### Table of point defects in crystals that contain germanium with distance to the site's neighbours and change in volume per atom

For 10 point defects in crystals that contain germanium I calculated the distance to the site's neighbours and change in volume per atom with PBEsol, using GPAW 26.7.0, and collected the results in the table below.

\begin{tabular}{lrrrr}
\hline
crystal & crystal structure & defect & mean distance to neighbours (Å) & change in volume (\%) \\
\hline
Si3Ge & R3m & C-doped, +1.5\% biaxial strain in the (0001) plane, cell of 28 atoms & 2.0093 & -2.4 \\
ZrHfTiGeO8 & Pm & 6.25\% N & 2.0534 & 0.7 \\
Si2GeSn & Pmm2 & Mn-doped, cell of 32 atoms & 2.3977 & -0.1 \\
SiGe & zinc blende & 12.5\% Au & 2.4717 & 1.5 \\
SiGe4Sn3 & P-43m & 25\% P & 2.5640 & -1.2 \\
Si2Ge3Sn & Pmn2\_1 & 8.33\% Sb & 2.6147 & 2.8 \\
Ge7Sn & P3m1 & 14.3\% In & 2.6232 & 5.0 \\
SiGeSn2 & R3m & Bi-doped, cell of 28 atoms & 2.7423 & 1.6 \\
HfTiGe2 & Amm2 & 12.5\% Zr & 2.9636 & 0.1 \\
Ba2Ge & Pnma & 12.5\% Sr & 3.2462 & -1.5 \\
\hline
\end{tabular}

If you sort by change in volume per atom, Ge7Sn with 14.3% In comes out on top with 5.0 % and C-doped Si3Ge at the bottom with −2.4 %. If you compare the change in volume per atom column with the distance to the site's neighbours column, there is no clear pattern between them in this set.